## Calculated formation energy and volume per atom of crystals of space group Cmmm

For 13 crystals of space group Cmmm we compute the formation energy and volume per atom with PBEsol in VASP 6.6.1. The table gives the values. We take the mean atomic mass directly from the formula, not from the calculations.

```
crystal,mean atomic mass (u),formation energy (eV/atom),volume per atom (Å³)
La2YAl3O9,39.4,-3.41,10.5
GaCo2,62.5,0.00,11.3
Fe2CoNi9,58.2,-0.04,10.5
MnCo2Pt5,143.5,-0.12,13.8
CoCu3,62.4,0.12,11.1
Cr3WO8,39.0,-2.09,10.0
ZrHf7Si8,97.8,-0.55,17.0
FeNi3,58.0,-0.03,10.6
Cd2NiH4,41.1,0.11,9.9
YSc2AlN4,32.7,-1.73,11.3
Ti2TaRu3,96.6,-0.61,14.6
RhIr3O8,67.3,-0.92,10.5
LaYRu4Si4,74.4,-0.91,16.8
```

The table shows a tendency for the mean atomic mass to increase with the volume per atom. A case that does not fit is the comparison of YSc2AlN4 (volume per atom 11.3 Å³, mean atomic mass 32.7 u) with Fe2CoNi9 (volume per atom 10.5 Å³, mean atomic mass 58.2 u), where the larger volume per atom is accompanied by a lower mean atomic mass. ZrHf7Si8 gives the largest volume per atom, 17.0 Å³. At the other end, Cd2NiH4 gives 9.9 Å³. Grouping the 3 crystals that contain oxygen gives a mean volume per atom of 10.3 Å³. Outside this group the mean is 12.7 Å³.